**Table of maximum atomic spin moments for crystals of three elements**

This table gives calculated values of the maximum atomic spin moments for 8 crystals of three elements. The calculations were carried out with r2SCAN in VASP. The crystal structures were relaxed beforehand with a different method, PBEsol. The mean atomic mass is not a result of the calculations. It follows directly from the chemical formula.

\begin{tabular}{lrr}
\hline
crystal & mean atomic mass (u) & max. spin moment of an atom (μB) \\
\hline
Ti3TaO8 (Immm) & 38 & 0.349 \\
MgGa6Co6 (P6/mmm) & 61 & 1.496 \\
V3MoSe8 (C2/m) & 73 & 1.633 \\
HfVSe4 (Pc) & 91 & 1.693 \\
TaCrN2 (P-6) & 65 & 1.855 \\
YZrFe4 (F-43m) & 67 & 2.327 \\
Ti2CrN3 (P-3m1) & 32 & 2.487 \\
MnFeAs (P4/nmm) & 62 & 3.470 \\
\hline
\end{tabular}

No clear connection between the maximum atomic spin moment and the mean atomic mass can be seen among these crystals. In this set, MnFeAs stands at the top in maximum atomic spin moment, with 3.470 μB, and Ti3TaO8 at the bottom, with 0.349 μB.